# Computed electron affinity and mean nearest-neighbour distance for single layers that contain selenium

Calculated with r2SCAN in the unnamed plane-wave code, the electron affinity and mean nearest-neighbour distance of 9 single layers that contain selenium are summarized in the following table.

```
crystal     electron affinity (eV)  mean nearest-neighbour distance (Å)
HfTeSe                       4.716                                 2.75
ZrTeSe                       4.896                                 2.77
ZrHfTe2Se2                   4.994                                 2.75
TiTeSe                       5.280                                 2.64
SnSeS                        5.296                                 2.63
ZrTiSnSe6                    5.485                                 2.61
Ti3SeS5                      5.686                                 2.43
GeSeS                        5.796                                 2.47
ZrSnSe4                      6.235                                 2.69
```

ZrSnSe4 shows the largest electron affinity in the set, 6.235 eV, and HfTeSe the smallest, 4.716 eV. Crystals with a larger mean nearest-neighbour distance tend to have a smaller electron affinity.

One departure from this trend involves ZrSnSe4 and ZrTiSnSe6: although the mean nearest-neighbour distance of ZrSnSe4 is larger (2.69 Å versus 2.61 Å), its electron affinity, 6.235 eV, is larger than that of ZrTiSnSe6, 5.485 eV. Separating the 4 crystals that contain tellurium from the rest gives mean electron affinities of 4.971 eV and 5.700 eV, respectively.